The table below lists the density of states near the Fermi level and defect formation energy of 9 point defects in crystals that contain mercury, all calculated with PBEsol in the unnamed code.

```
crystal     crystal structure                                                                      defect  DOS within 0.4 eV of the Fermi level (states/eV per atom)  defect formation energy (eV)
KHg2                     Imma                                                Hg vacancy, cell of 23 atoms                                                       0.45                          0.12
LiHg3                P6_3/mmc      Li vacancy, +1.2% biaxial strain in the (0001) plane, cell of 23 atoms                                                       0.30                          0.14
ScZrHg6                 P-6m2                           Zr-on-Hg antisite (site 1 of 2), cell of 24 atoms                                                       0.63                          0.29
Li4MgHg2Ge                R3m                          Li-on-Hg antisite (14-fold site), cell of 32 atoms                                                       0.26                          0.39
ZnFe2HgSb4              P-3m1                           Zn-on-Sb antisite (site 3 of 4), cell of 48 atoms                                                       0.81                          0.68
Y3Hf3CoHg2               Amm2                                          Y-on-Hg antisite, cell of 27 atoms                                                       1.12                          1.35
CaHg                     Cmmm  Ca-on-Hg antisite, +1% biaxial strain in the (110) plane, cell of 32 atoms                                                       0.63                          2.63
Ti4HgPbC2               P-6m2                                           Ti interstitial, cell of 33 atoms                                                       0.48                          3.80
Cs2HgGeCl6               Amm2                                                Cs vacancy, cell of 29 atoms                                                       0.11                          4.06
```

In this table the density of states near the Fermi level and the defect formation energy show no clear relation to each other. No crystal in the table exceeds the Cs vacancy in Cs2HgGeCl6 in defect formation energy (4.06 eV), and none falls below the Hg vacancy in KHg2 (0.12 eV). These are neutral defects. The energies assume that atoms are exchanged with the pure elements.